Results for films that contain palladium: maximum atomic spin moment, density of states near the Fermi level and work function

Using PBE in SIESTA, we calculate the maximum atomic spin moment, density of states near the Fermi level and work function for each of 8 films that contain palladium. The table shows the values. We relax the crystal structures with PBEsol before these calculations.

```
crystal          crystal structure   film  max. spin moment of an atom (μB)  DOS within 0.2 eV of the Fermi level (states/eV per atom)  work function (eV)
CoNiPdPt(110)                 P4mm  3.8 Å                             2.076                                                       1.53                4.82
CoNiPd(110)                   I4mm  7.3 Å                             2.016                                                       1.20                4.57
Fe2CoPd(110)                P4/mmm  7.6 Å                             3.091                                                       0.84                4.39
FeNi2Pd2Pt(100)                 C2  8.7 Å                             3.172                                                       1.11                5.02
Fe2PdPt(110)                  Pmmm  6.5 Å                             3.090                                                       0.81                4.80
Fe3Pd(110)                   Fm-3m  6.2 Å                             3.026                                                       0.98                4.47
Co3Pd2(110)                 I4/mmm  7.4 Å                             2.099                                                       1.03                4.60
CoPd(10-10)                   R-3m  5.3 Å                             2.031                                                       1.13                4.43
```

The maximum atomic spin moment is largest for FeNi2Pd2Pt(100), at 3.172 μB, and smallest for CoNiPd(110), at 2.016 μB. Sorting the rows by maximum atomic spin moment shows that the density of states near the Fermi level mostly drops along the way, so a larger maximum atomic spin moment tends to mean a lower density of states near the Fermi level.

FeNi2Pd2Pt(100) and Fe2PdPt(110) go against this tendency: FeNi2Pd2Pt(100) has the larger maximum atomic spin moment (3.172 μB against 3.090 μB), yet its density of states near the Fermi level is higher, 1.11 states/eV per atom against 0.81 states/eV per atom. The mean maximum atomic spin moment comes to 3.095 μB for the 4 crystals that contain iron and to 2.056 μB for the others. A close match in maximum atomic spin moment (2.076 μB for CoNiPdPt(110), 2.099 μB for Co3Pd2(110)) does not carry over to the density of states near the Fermi level, which is 1.53 states/eV per atom for CoNiPdPt(110) and 1.03 states/eV per atom for Co3Pd2(110).